Calculated ionisation energy, band gap and electron affinity of sheets that contain molybdenum

The table below lists the ionisation energy, band gap and electron affinity of 7 sheets that contain molybdenum. All values were calculated with PBEsol in GPAW. The crystal structures used here had been relaxed beforehand with a different method, rev-vdW-DF2.

```
crystal            form  ionisation energy (eV)  band gap (eV)  electron affinity (eV)
WMoTe3Se       2 layers                     4.6          0.881                   3.723
WMoTe4         2 layers                     4.7          0.968                   3.767
MoTe2          4 layers                     4.8          0.759                   4.053
WMoTe2Se2  single layer                     5.0          1.272                   3.685
MoCl3      single layer                     5.3          0.374                   4.930
MoS2           3 layers                     5.4          1.067                   4.367
MoO3           3 layers                     8.5          1.642                   6.813
```

The ionisation energy ranges from 4.6 eV for WMoTe3Se to 8.5 eV for MoO3. It can be seen that ionisation energy and electron affinity mostly rise together: the crystals with a higher ionisation energy usually have a larger electron affinity.

Not all crystals follow the trend, as WMoTe2Se2 and WMoTe4 show. The ionisation energy is higher for WMoTe2Se2 (5.0 eV versus 4.7 eV), but the electron affinity of WMoTe2Se2, 3.685 eV, is smaller than that of WMoTe4, 3.767 eV. For the 4 crystals that contain tellurium, the ionisation energy averages 4.8 eV. The remaining crystals average 6.4 eV.